Below are the volume per atom and shear modulus of 11 crystals that contain germanium, each calculated with MACE-MPA-0 using MACE.

```
crystal,volume per atom (Å³),shear modulus (GPa)
HfGeSn2O8 (Immm),11.93,88.69
ZrHfCo4Si2Ge2 (Amm2),14.05,80.35
Mg2SiGeO6 (C2/m),8.93,78.31
Ba2MoGeO6 (P4/mmm),13.49,73.78
Mn6Fe3Si2Ge (P-3m1),11.46,71.18
SiGePbN4 (Pm),13.87,33.13
Si8GeSn3 (P31m),24.23,32.44
Ge2TeSe (P4/mmm),24.87,32.12
Ge2CSO (Cc),17.77,29.56
Na4GeO3 (Cc),15.96,21.06
SiGeS3O (P1),22.36,16.41
```

Of all entries, HfGeSn2O8 shows the highest shear modulus, 88.69 GPa. At the other end is SiGeS3O, with 16.41 GPa. The shear modulus and the volume per atom tend to move in opposite directions in this table. Compare ZrHfCo4Si2Ge2 with Mn6Fe3Si2Ge: ZrHfCo4Si2Ge2 has the higher shear modulus (80.35 GPa versus 71.18 GPa), but a volume per atom (14.05 Å³) that is larger than that of Mn6Fe3Si2Ge (11.46 Å³).